The table lists density of states near the Fermi level and surface energy for 9 films that contain cobalt, calculated with PBEsol in SIESTA.

```
crystal         crystal structure    film  DOS within 0.2 eV of the Fermi level (states/eV per atom)  surface energy (J/m²)
CoNi3(100)                 I4/mmm   3.5 Å                                                        1.5                   3.13
CaCoAgAs2(100)              I-4m2   6.2 Å                                                        0.6                   0.93
SrCo2As2(101)              I4/mmm   3.7 Å                                                        0.9                   1.23
CoNi2(100)                   C2/m  18.0 Å                                                        1.3                   2.78
CoCuAg(11-20)                P3m1   6.6 Å                                                        0.9                   1.71
Co2Ni2Cu(001)                Immm  18.6 Å                                                        1.1                   3.35
CoNiCu(11-20)                P3m1   4.9 Å                                                        1.2                   2.94
AlCo(110)               CsCl type  10.0 Å                                                        0.6                   2.53
CoNiAs2(010)                 Pnnm  12.5 Å                                                        0.6                   1.20
```

Of all entries, Co2Ni2Cu(001) reaches the highest surface energy, 3.35 J/m², while CaCoAgAs2(100) has the lowest surface energy, 0.93 J/m². Crystals with a higher density of states near the Fermi level tend to have a higher surface energy. Not every pair fits. Although the density of states near the Fermi level of SrCo2As2(101) is higher than that of AlCo(110) (0.9 states/eV per atom, 0.6 states/eV per atom), its surface energy, 1.23 J/m², is lower than the 2.53 J/m² of AlCo(110). Likewise, CoNi2(100) has a higher density of states near the Fermi level than Co2Ni2Cu(001) (1.3 states/eV per atom vs. 1.1 states/eV per atom), while its surface energy is lower (2.78 J/m² vs. 3.35 J/m²). If the table is split, the 3 crystals that contain arsenic come to a mean surface energy of 1.12 J/m², the rest to 2.74 J/m².